For 8 crystals that contain nitrogen, we calculated the effective hole mass, band gap and effective electron mass with rev-vdW-DF2, using CP2K, and collect the results here. The mean atomic mass is not a calculated result but follows from the formula.

```
crystal,structure,mean atomic mass (u),hole mass (mₑ),band gap (eV),electron mass (mₑ)
ZrIN,R-3m,77.4,0.7,0.678,0.89
ScInN2,R3m,46.9,0.5,0.880,0.18
ScInN2,I-42d,46.9,1.7,1.773,0.48
ScInN2,Amm2,46.9,0.7,0.806,0.38
InBN2,R3m,38.4,0.2,0.333,0.11
Sc2Al2GaN5,C2/m,28.4,0.5,1.055,0.47
B2PN,C2/m,16.7,0.5,0.435,0.24
AlBN2,P3m1,16.5,0.9,0.547,0.55
```

- Of all entries, ZrIN has the largest effective electron mass, at 0.89 mₑ, and InBN2 the smallest, at 0.11 mₑ.
- Broadly, a larger effective hole mass goes with a larger effective electron mass in this set.
- ScInN2 (I-42d) runs against this trend: its effective hole mass is larger than that of ZrIN (1.7 mₑ against 0.7 mₑ), yet its effective electron mass, at 0.48 mₑ, is smaller than the 0.89 mₑ of ZrIN.
- Averaged over the 4 entries that contain indium, the effective electron mass is 0.29 mₑ. For the rest it is 0.54 mₑ.